Quantum ESPRESSO was used with PBE for all entries. The table holds change in volume per atom, distance to the site's neighbours and density of states near the Fermi level. It covers 13 point defects in crystals that contain niobium.

| crystal | crystal structure | defect | change in volume (%) | mean distance to neighbours (Å) | DOS within 0.4 eV of the Fermi level (states/eV per atom) |
|---|---|---|---|---|---|
| TaNb3N4 | P-6m2 | Mo-doped, cell of 32 atoms | −0.49 | 2.22 | 0.102 |
| Ta2NbN3 | P-6m2 | S-doped, cell of 24 atoms | 3.55 | 2.35 | 0.113 |
| NbWCN | P3m1 | Mo-doped, cell of 36 atoms | −0.07 | 2.18 | 0.275 |
| NbN | NiAs type | 12.5% Ti | −1.31 | 2.19 | 0.280 |
| Ta2Nb3N5 | P-6m2 | 20% C | 1.04 | 2.23 | 0.290 |
| Ti3NbC4 | R-3m | Cl-doped, cell of 32 atoms | 3.02 | 2.39 | 0.306 |
| TiNb2Mo2N5 | P3m1 | 25% V | −1.40 | 2.12 | 0.343 |
| TiNb3Al2C2 | P3m1 | B-doped, cell of 32 atoms | 0.71 | 2.19 | 0.363 |
| NbMoCN | R3m | 14.3% O | 0.45 | 2.40 | 0.403 |
| TiNb2CN2 | P-3m1 | Pb-doped, cell of 24 atoms | 5.87 | 2.37 | 0.404 |
| NbRuB | P-62m | 11.1% S | 1.91 | 2.57 | 0.481 |
| Nb5Ge3 | I4/mcm | 16.7% Bi | 4.53 | 2.84 | 0.528 |
| Nb2WMo | P2/m | 6.25% Sc | 0.40 | 2.84 | 0.766 |

A higher density of states near the Fermi level mostly goes with a larger distance to the site's neighbours. The link is not strict. TiNb2Mo2N5 with 25% V and S-doped Ta2NbN3 break this trend. TiNb2Mo2N5 with 25% V has the higher density of states near the Fermi level of the two, 0.343 states/eV per atom against 0.113 states/eV per atom. Yet its distance to the site's neighbours is smaller: 2.12 Å against 2.35 Å.

B-doped TiNb3Al2C2 and Ta2Nb3N5 with 20% C break the tendency too. B-doped TiNb3Al2C2 has the higher density of states near the Fermi level, with 0.363 states/eV per atom against 0.290 states/eV per atom. Yet its distance to the site's neighbours is smaller. It is 2.19 Å, against 2.23 Å for Ta2Nb3N5 with 20% C. Averages help here. The 3 crystals that contain tantalum reach a mean density of states near the Fermi level of 0.168 states/eV per atom. The rest give a mean of 0.415 states/eV per atom.